Listed below are 9 films that contain caesium together with their band gap, surface energy and electron affinity, as calculated in the unnamed code at the r2SCAN level.

| crystal | crystal structure | film | band gap (eV) | surface energy (J/m²) | electron affinity (eV) |
|---|---|---|---|---|---|
| Cs4TlCl5(110) | I4 | 22.7 Å | 4.590 | 0.172 | 0.6 |
| Cs2SiF6(110) | Fm-3m | 9.4 Å | 7.396 | 0.189 | 0.8 |
| Cs3AlF6(110) | Fm-3m | 6.5 Å | 5.740 | 0.255 | 0.8 |
| CsRbO2(100) | Imm2 | 6.3 Å | 1.126 | 0.447 | 0.9 |
| Cs2CuAuO2(010) | C2/m | 8.7 Å | 1.073 | 0.259 | 1.4 |
| Cs4CdAsP(11-20) | R3m | 12.4 Å | 0.720 | 0.218 | 1.5 |
| Cs2TlMoF6(110) | Fm-3m | 10.1 Å | 1.350 | 0.272 | 2.2 |
| CsCd4P3(11-20) | R-3m | 6.5 Å | 0.540 | 0.497 | 3.7 |
| CsCd4As3(11-20) | R-3m | 11.2 Å | 0.225 | 0.393 | 3.8 |

The electron affinity ranges from 0.6 eV for Cs4TlCl5(110) up to 3.8 eV for CsCd4As3(11-20). The electron affinity and the band gap tend to move in opposite directions: a larger electron affinity mostly goes with a smaller band gap. One case running against this is Cs2TlMoF6(110), whose electron affinity (2.2 eV) exceeds that of Cs2CuAuO2(010) (1.4 eV) while its band gap (1.350 eV) is larger than that of Cs2CuAuO2(010) (1.073 eV).